For 7 crystals of the CsCl type, we calculated the Young's modulus, bulk modulus and mean nearest-neighbour distance with PET-MAD-S 1.6, running UPET 0.3.1. Here is what came out.

| crystal | Young's modulus (GPa) | bulk modulus (GPa) | mean nearest-neighbour distance (Å) |
|---|---|---|---|
| AlRh | 267.64 | 173.7 | 2.5813 |
| AlNi | 189.42 | 144.1 | 2.4793 |
| YAl | 95.83 | 60.3 | 3.1224 |
| LaZn | 40.10 | 43.0 | 3.2418 |
| LuAg | 80.82 | 75.5 | 3.0498 |
| CsBr | 23.80 | 13.6 | 3.7450 |
| ZnNi | 107.02 | 152.4 | 2.4646 |

- None of the other crystals reaches the mean nearest-neighbour distance of CsBr, which is 3.7450 Å, and none goes below that of ZnNi, which is 2.4646 Å.
- Where the mean nearest-neighbour distance is larger, the bulk modulus is usually lower.
- A case that breaks the pattern is AlRh next to AlNi. Its mean nearest-neighbour distance is larger, 2.5813 Å compared with 2.4793 Å, and still its bulk modulus is higher, 173.7 GPa compared with 144.1 GPa.